The following table gives the calculated work function and density of states near the Fermi level for each of 7 films with (110) faces that contain ruthenium. All values were obtained with PBE in SIESTA. The geometries were not optimized anew: they had been relaxed beforehand with PBEsol.

| crystal | crystal structure | film | work function (eV) | DOS within 0.2 eV of the Fermi level (states/eV per atom) |
|---|---|---|---|---|
| Ta2NbRu3(110) | P4/mmm | 8.6 Å | 4.2 | 0.6 |
| TiNbRu2(110) | P4/mmm | 8.6 Å | 4.1 | 0.8 |
| ZnCoRuGe(110) | F-43m | 6.2 Å | 4.4 | 1.0 |
| V2FeRu(110) | P4/mmm | 8.3 Å | 4.3 | 1.1 |
| TaVRu2(110) | P4/mmm | 8.3 Å | 4.4 | 1.1 |
| TiAlRu2(110) | Heusler | 4.3 Å | 4.4 | 1.1 |
| Co3IrRu(110) | I4mm | 7.4 Å | 4.7 | 1.4 |

- Among these crystals, Co3IrRu(110) has the highest density of states near the Fermi level and Ta2NbRu3(110) the lowest.
- A higher density of states near the Fermi level is generally accompanied by a larger work function in this table.
- The tendency does not hold in every case. Compare V2FeRu(110) and ZnCoRuGe(110): the former has the higher density of states near the Fermi level (1.1 states/eV per atom against 1.0 states/eV per atom), but its work function is smaller (4.3 eV against 4.4 eV).